**Crystals of space group P3m1, computed elastic constant C12, estimated Vickers hardness and elastic constant C13**

Calculations with PET-MAD-S 1.6 in UPET 0.3.1 gave elastic constant C12, estimated Vickers hardness and elastic constant C13 for 12 crystals of space group P3m1. The results are listed below.

```
crystal       C12 (GPa)  estimated Vickers hardness (GPa)  C13 (GPa)
Al4SbAs3             43                               5.3      30.57
AlGa2AsP2            44                               6.8      34.69
Al5In3P8             54                               6.0      36.57
InBAsP               47                               7.2      41.34
GaInAsP              44                               5.1      32.49
Ga2In2SbAsP2         40                               4.4      31.43
AlIn3SbAs3           40                               3.9      30.95
Si5GeSn2             45                               5.3      39.48
Al4In2PN5           103                               9.1      99.05
Al5In3Sb8            34                               3.7      24.91
AlGa2AsN2            81                               8.6      85.54
Al5InSb4As2          35                               4.3      28.82
```

Al4In2PN5 has the highest estimated Vickers hardness in the table, 9.1 GPa. The lowest estimated Vickers hardness belongs to Al5In3Sb8, with 3.7 GPa. Where the elastic constant C12 is higher, the estimated Vickers hardness is mostly higher too.

Compare GaInAsP and Al4SbAs3. For GaInAsP, the elastic constant C12 is 44 GPa, for Al4SbAs3 it is 43 GPa. So the elastic constant C12 of GaInAsP is higher. But the estimated Vickers hardness of GaInAsP, 5.1 GPa, is lower than that of Al4SbAs3, 5.3 GPa. The crystals that contain antimony number 5. Their estimated Vickers hardness is 4.3 GPa on average, against 6.9 GPa for the others.